Mean nearest-neighbour distance and density of crystals that contain zinc: calculated values

Listed below are 11 crystals that contain zinc together with their mean nearest-neighbour distance and density. These quantities were computed with PBE+U, and the calculations were run in VASP 6.6.1.

| crystal | structure | mean nearest-neighbour distance (Å) | density (g/cm³) |
|---|---|---|---|
| K6ZnS4 | P6_3mc | 2.827 | 2.2 |
| Na6ZnS4 | P6_3mc | 2.597 | 2.3 |
| Zn5CdTe3Se3 | P3m1 | 2.544 | 5.4 |
| ZnGeP2 | I-42d | 2.367 | 4.0 |
| KZnF3 | cubic perovskite | 2.206 | 4.0 |
| ZnGeN2 | R-3m | 2.096 | 7.1 |
| Zn6WO8 | Fm-3m | 2.095 | 7.2 |
| ZnSnO2 | P-4m2 | 2.083 | 5.8 |
| MnZn6O8 | Fm-3m | 2.034 | 6.3 |
| ZnCuRh4O8 | F-43m | 2.017 | 7.0 |
| ZrZnO3 | R3c | 2.007 | 5.8 |

A higher density is, for the most part, accompanied by a smaller mean nearest-neighbour distance. A counterexample is provided by Zn6WO8 and ZrZnO3. With a density of 7.2 g/cm³, Zn6WO8 exceeds the 5.8 g/cm³ of ZrZnO3 in this respect, yet its mean nearest-neighbour distance is larger: 2.095 Å, as opposed to 2.007 Å for ZrZnO3. Among the crystals in the table, Zn6WO8 has the highest density, at 7.2 g/cm³, and K6ZnS4 has the lowest density, at 2.2 g/cm³.